We calculated the volume per atom and minimum direct gap of 8 crystals of three elements with vdW-DF3-opt2 in Quantum ESPRESSO and give the results in the table.

```
crystal         structure  volume per atom (Å³)  minimum direct gap (eV)
LaSO                 Cmce                19.294                     1.98
CdH6C2             P2_1/c                10.325                     3.77
ScAgO2           P6_3/mmc                13.784                     2.64
CaMoO4             I4_1/a                12.913                     3.30
Ge2N2O             Cmc2_1                13.827                     2.77
Ga4SbP3             P-43m                22.429                     0.30
InAlSb2            Pmn2_1                32.378                     0.25
KNbO3    cubic perovskite                12.820                     2.20
```

Sorting by minimum direct gap roughly sorts by volume per atom as well, but in the opposite direction. This does not hold for Ge2N2O against KNbO3. With 2.77 eV its minimum direct gap is larger than the 2.20 eV of KNbO3, but its volume per atom is larger: 13.827 Å³ compared with 12.820 Å³.

Averaged over the 5 crystals that contain oxygen, the volume per atom is 14.528 Å³. Over the rest it is 21.711 Å³. The volume per atom is largest for InAlSb2 (32.378 Å³) and smallest for CdH6C2 (10.325 Å³).